Data for point defects in crystals that contain silver: maximum gap near the Fermi level, distance to the site's neighbours and change in volume per atom

Listed here are the maximum gap near the Fermi level, distance to the site's neighbours and change in volume per atom of 18 point defects in crystals that contain silver, each value calculated with r2SCAN in the unnamed code.

```
crystal,crystal structure,defect,max. gap near the Fermi level (eV),mean distance to neighbours (Å),change in volume (%)
In2Ag2Se3S,C2,"Cd-doped, cell of 32 atoms",0.555,2.6136,-0.3
Cu2AgPS4,Pmn2_1,"Br-doped, cell of 32 atoms",0.807,2.6474,2.8
Al2CuAgTe4,I-4,"P-doped, cell of 32 atoms",1.612,2.3387,-2.2
Zn2GaAgSe4,I-42m,"P-doped, cell of 32 atoms",1.220,2.3489,-0.9
InAgS2,Fdd2,"Hg-doped, −1% biaxial strain in the (110) plane, cell of 32 atoms",0.610,2.6199,1.2
Ag2HgSnSe2S2,C2,25% Au,0.666,2.7782,-0.7
GaAgSe2,I-42d,"Al-doped, cell of 40 atoms",0.925,2.4002,-0.1
AlAgTe2,I-42d,"Ge-doped, cell of 32 atoms",1.153,2.5057,-1.9
AgBr,wurtzite,"Te-doped, cell of 48 atoms",1.267,2.6740,-0.1
Ag3SeNO3,R3c,"Br-doped, cell of 32 atoms",0.815,1.8987,-1.4
AgInTe2,I-42d,"I-doped, cell of 32 atoms",0.485,3.0632,1.7
BaYAgTe3,Cmcm,"Bi-doped, cell of 36 atoms",0.857,3.0565,-0.1
Ag2SiTe3,Cmc2_1,"Hg-doped, cell of 36 atoms",0.541,2.8742,1.1
CdAg2GeTe2Se2,C2,"Pb-doped, cell of 32 atoms",0.293,3.0141,2.3
InAgO2,R-3m,"Zn-doped, cell of 28 atoms",0.828,2.1272,-2.5
Mg2InAgTe4,I-42m,"Cd-doped, cell of 40 atoms",1.622,2.8268,-0.2
ScZrAgSe4,Imma,"Lu-doped, cell of 28 atoms",0.529,2.7939,1.0
In3AgP2Se2,P-4m2,"Si-doped, cell of 32 atoms",0.417,2.5545,0.3
```

- In most pairs of crystals, the one with the larger distance to the site's neighbours also has the larger change in volume per atom.
- I note Bi-doped BaYAgTe3 and Br-doped Cu2AgPS4 as one departure from the rule. The distance to the site's neighbours of Bi-doped BaYAgTe3 (3.0565 Å) is larger than that of Br-doped Cu2AgPS4 (2.6474 Å), and still its change in volume per atom, -0.1 %, is smaller than 2.8 %.
- With a distance to the site's neighbours of 2.6474 Å for Br-doped Cu2AgPS4 and 2.6740 Å for Te-doped AgBr, the two are close in distance to the site's neighbours. Their change in volume per atom, however, is 2.8 % and -0.1 %.